# Calculated ionisation energy, mean nearest-neighbour distance and band gap of films with (11-20) faces that contain chlorine

Calculations with PBE in GPAW gave the ionisation energy, mean nearest-neighbour distance and band gap of 12 films with (11-20) faces that contain chlorine. The table below shows the results.

| crystal | crystal structure | film | ionisation energy (eV) | mean nearest-neighbour distance (Å) | band gap (eV) |
|---|---|---|---|---|---|
| CuCl(11-20) | wurtzite | 3.8 Å | 4.86 | 2.239 | 1.6 |
| RbClO3(11-20) | R3m | 6.1 Å | 6.49 | 1.799 | 5.3 |
| Na3I2Cl(11-20) | P-3m1 | 6.6 Å | 5.55 | 2.985 | 3.1 |
| Na3BrCl2(11-20) | P-6m2 | 6.0 Å | 6.23 | 2.725 | 4.0 |
| CuAgCl2(11-20) | P3m1 | 7.9 Å | 5.46 | 2.342 | 1.3 |
| PbClF(11-20) | P6_3/mmc | 4.3 Å | 6.99 | 2.469 | 3.8 |
| K3BrCl2(11-20) | P-6m2 | 6.7 Å | 5.63 | 3.064 | 4.0 |
| K2BrCl(11-20) | R-3m | 4.6 Å | 5.86 | 3.037 | 4.2 |
| Li2ICl(11-20) | R-3m | 10.0 Å | 5.77 | 2.547 | 3.6 |
| Na2BrCl(11-20) | R-3m | 10.4 Å | 6.03 | 2.812 | 3.8 |
| Tl3ICl2(11-20) | P-6m2 | 4.6 Å | 5.40 | 3.043 | 2.8 |
| CsMgCl3(11-20) | P6_3/mmc | 7.4 Å | 6.78 | 2.694 | 4.8 |

Among these crystals, the band gap is largest for RbClO3(11-20) and smallest for CuAgCl2(11-20). The values are 5.3 eV and 1.3 eV. Most crystals with a higher ionisation energy also show a larger band gap. The tendency does not hold for PbClF(11-20) and K2BrCl(11-20). The ionisation energy of PbClF(11-20) is higher: 6.99 eV against 5.86 eV. But its band gap is smaller: 3.8 eV against 4.2 eV.